### Crystals of space group P-3m1: computed formation energy and mean nearest-neighbour distance

In the following table, 13 crystals of space group P-3m1 are compared by their formation energy and mean nearest-neighbour distance, each value calculated with PBEsol in GPAW 26.7.0.

| crystal | formation energy (eV/atom) | mean nearest-neighbour distance (Å) |
|---|---|---|
| In3Ni2 | -0.22 | 2.6138 |
| LiAl2Cu | 0.03 | 2.4765 |
| KBa2Nb3O9 | -2.88 | 2.1822 |
| LiNbS2 | -1.15 | 2.4645 |
| Sc2O3 | -3.53 | 2.0927 |
| Al2CuPt | -0.45 | 2.5392 |
| TiTa5C6 | -0.73 | 2.2082 |
| GePb2Se3 | -0.42 | 2.9261 |
| K2Hg7 | -0.23 | 3.1054 |
| ZrTa2N3 | -1.38 | 2.1983 |
| FeNiTe2 | -0.10 | 2.5759 |
| K2GeF6 | -2.77 | 2.0489 |
| CoNiTe4 | -0.26 | 2.5363 |

In most cases, a crystal with a larger mean nearest-neighbour distance also has a higher formation energy. An exception to the tendency is found in GePb2Se3 and LiAl2Cu, where the mean nearest-neighbour distance is larger for GePb2Se3 (2.9261 Å versus 2.4765 Å) while the formation energy of GePb2Se3 is lower (-0.42 eV/atom versus 0.03 eV/atom). Close in mean nearest-neighbour distance (2.1822 Å and 2.1983 Å), the crystals KBa2Nb3O9 and ZrTa2N3 are far apart in formation energy, at -2.88 eV/atom and -1.38 eV/atom.